For 6 crystals of space group I4/mmm that contain tungsten, I ran PBEsol calculations in VASP and collected the density, Grüneisen parameter, linear thermal expansion coefficient at 300 K and longitudinal speed of sound in the table below.

```
crystal  density (g/cm³)  Grüneisen parameter at 300 K  linear thermal expansion at 300 K (×10⁻⁶/K)  longitudinal speed of sound (km/s)
W2Mo               16.45                         1.706                                         4.65                                 5.5
NbW2               15.71                         1.594                                         4.69                                 5.3
TaW2               18.69                         1.645                                         4.71                                 5.0
WMo2               13.45                         1.676                                         4.80                                 6.0
TiW2               14.73                         1.538                                         5.72                                 4.6
WSi2                9.93                         1.676                                         6.38                                 7.1
```

The density and the linear thermal expansion coefficient at 300 K tend to move in opposite directions in this table. Compare TaW2 with W2Mo: at 18.69 g/cm³ against 16.45 g/cm³, the density of TaW2 is higher, while its linear thermal expansion coefficient at 300 K of 4.71 ×10⁻⁶/K is larger than the 4.65 ×10⁻⁶/K of W2Mo. WSi2 sits at the low end with a density of 9.93 g/cm³, and TaW2 at the high end with 18.69 g/cm³.